Results for films that contain cadmium: band gap, electron affinity and ionisation energy

Using SIESTA with PW91, we computed band gap, electron affinity and ionisation energy for 7 films that contain cadmium. The values follow. Structures were relaxed beforehand with PBEsol.

<table>
<tr><th>crystal</th><th>crystal structure</th><th>film</th><th>band gap (eV)</th><th>electron affinity (eV)</th><th>ionisation energy (eV)</th></tr>
<tr><td>CdGeN2(11-20)</td><td>P3m1</td><td>4.9 Å</td><td>0.272</td><td>5.0</td><td>5.225</td></tr>
<tr><td>MgZnCd2S4(11-20)</td><td>P3m1</td><td>8.0 Å</td><td>2.489</td><td>3.7</td><td>6.197</td></tr>
<tr><td>CdGeAs2(110)</td><td>I-42d</td><td>12.6 Å</td><td>0.652</td><td>4.3</td><td>4.942</td></tr>
<tr><td>HgCdSe2(11-20)</td><td>P3m1</td><td>8.7 Å</td><td>1.373</td><td>4.2</td><td>5.580</td></tr>
<tr><td>Cd4HgTe5(11-20)</td><td>R3m</td><td>4.6 Å</td><td>2.120</td><td>3.1</td><td>5.231</td></tr>
<tr><td>Cd5SeS4(11-20)</td><td>R3m</td><td>4.2 Å</td><td>2.326</td><td>3.5</td><td>5.833</td></tr>
<tr><td>Mg4CdS5(100)</td><td>I-4m2</td><td>8.1 Å</td><td>2.868</td><td>3.2</td><td>6.056</td></tr>
</table>

Broadly, a crystal with a larger electron affinity has a smaller band gap. An exception: MgZnCd2S4(11-20) has the larger electron affinity (3.7 eV against 3.1 eV for Cd4HgTe5(11-20)) but a larger band gap (2.489 eV against 2.120 eV).